**Calculated maximum zone-centre phonon frequency without LO shift and density of crystals that contain cadmium**

Listed below are the maximum zone-centre phonon frequency without LO shift and density of 9 crystals that contain cadmium, as calculated with MACE-MPA-0 in MACE 0.3.16. Unlike the other quantities, the mean atomic mass was not calculated but derived from the formula.

\begin{tabular}{lrrrr}
\hline
crystal & structure & max. phonon at Γ, no LO shift (cm⁻¹) & density (g/cm³) & mean atomic mass (u) \\
\hline
CdAuSn8 & C222 & 124 & 7.702 & 125.91 \\
CdSn2Pb3Te6 & Amm2 & 105 & 7.157 & 144.75 \\
NbCdSb2 & P3m1 & 167 & 6.465 & 112.21 \\
Ti2Cd & I4/mmm & 265 & 6.290 & 69.38 \\
In2CdSiO6 & P-6m2 & 1007 & 5.797 & 46.61 \\
MgCdSn2Se4 & Cmmm & 187 & 5.680 & 86.25 \\
MgCd2SnO4 & P3m1 & 513 & 5.605 & 53.98 \\
CdTe & zinc blende & 124 & 5.412 & 120.00 \\
ZnCdSeS & P3m1 & 255 & 4.811 & 72.21 \\
\hline
\end{tabular}

Crystals with a higher mean atomic mass tend to have a lower maximum zone-centre phonon frequency without LO shift. The highest maximum zone-centre phonon frequency without LO shift in the table is found for In2CdSiO6 (1007 cm⁻¹), and the lowest maximum zone-centre phonon frequency without LO shift for CdSn2Pb3Te6 (105 cm⁻¹).

The synthesizability of these crystals is not addressed by calculations of this kind, and some are known only on paper.